**Screening crystals that contain arsenic by density and formation energy**

The density and formation energy shown below for 12 crystals that contain arsenic were calculated with PBEsol, with every run done in GPAW 26.7.0.

| crystal | density (g/cm³) | formation energy (eV/atom) |
|---|---|---|
| Ta4Nb2AsPC4 (Cm) | 10.6 | -0.202 |
| In4Sb3As (P-43m) | 5.7 | -0.102 |
| Ga2In2SbAs3 (Cm) | 5.5 | -0.186 |
| Mg6Bi3As (Cm) | 5.4 | -0.312 |
| AlIn3Sb3As (R3m) | 5.4 | -0.114 |
| K2ZnHgAs2 (P-6m2) | 4.9 | -0.371 |
| MgGeSbAs (I2_12_12_1) | 4.4 | -0.118 |
| As2O3 (Pccn) | 4.2 | -1.151 |
| ScAs (zinc blende) | 3.6 | -0.817 |
| Ca2Si2As2PBr3 (Cm) | 3.5 | -0.705 |
| Sr3As2 (Immm) | 3.5 | -1.009 |
| Rb2KAsCl3F3 (Fmm2) | 3.0 | -2.007 |

At the two ends of the density range stand Ta4Nb2AsPC4, at the top with 10.6 g/cm³, and Rb2KAsCl3F3, at the bottom with 3.0 g/cm³. Where the formation energy is higher, the density is usually higher too. Compare AlIn3Sb3As and Ta4Nb2AsPC4. The formation energy of AlIn3Sb3As (-0.114 eV/atom) is higher than that of Ta4Nb2AsPC4 (-0.202 eV/atom), but the density of AlIn3Sb3As (5.4 g/cm³) is lower than that of Ta4Nb2AsPC4 (10.6 g/cm³). The same kind of exception appears for MgGeSbAs and Mg6Bi3As. With -0.118 eV/atom, MgGeSbAs has a higher formation energy than Mg6Bi3As, which has -0.312 eV/atom. Even so, the density of MgGeSbAs (4.4 g/cm³) is lower than that of Mg6Bi3As (5.4 g/cm³).